The following table gives calculated values for 13 crystals of three elements: the longitudinal speed of sound and bulk modulus, obtained with PET-MAD-S 1.6 in UPET.

```
crystal            longitudinal speed of sound (km/s)  bulk modulus (GPa)
GaCu6Sn (Pmm2)                                   4.47               117.9
ZrWN (P4/nmm)                                    4.91               177.8
MgZnTe2 (R3m)                                    3.70                39.8
NbSi3C4 (R3m)                                    9.48               203.7
NbMoN2 (P-31m)                                   7.89               295.1
HfTiN2 (R3m)                                     6.04               187.0
Ge4TeSe3 (R3m)                                   3.02                26.8
Ta2WN3 (P-6m2)                                   5.77               280.3
Na5Ag3Se4 (P-43m)                                3.62                35.5
Cu2RuMo (P4/mmm)                                 4.87               187.7
LaRuC (P4/nmm)                                   4.72                97.1
GaInSe2 (R3m)                                    2.96                28.1
BaSO4 (Cmcm)                                     4.26                48.2
```

No crystal in the table has a bulk modulus above that of NbMoN2, which is 295.1 GPa, and none has one below that of Ge4TeSe3, which is 26.8 GPa. The bulk modulus mostly follows the longitudinal speed of sound: crystals with a higher longitudinal speed of sound generally show a higher bulk modulus. Compare ZrWN with Cu2RuMo: the longitudinal speed of sound is higher for ZrWN (4.91 km/s) than for Cu2RuMo (4.87 km/s), while the bulk modulus of ZrWN (177.8 GPa) is lower than that of Cu2RuMo (187.7 GPa). This is an exception to the tendency. Among the crystals, 4 contain nitrogen. Their mean bulk modulus is 235.1 GPa, while the other crystals have a mean of 87.2 GPa.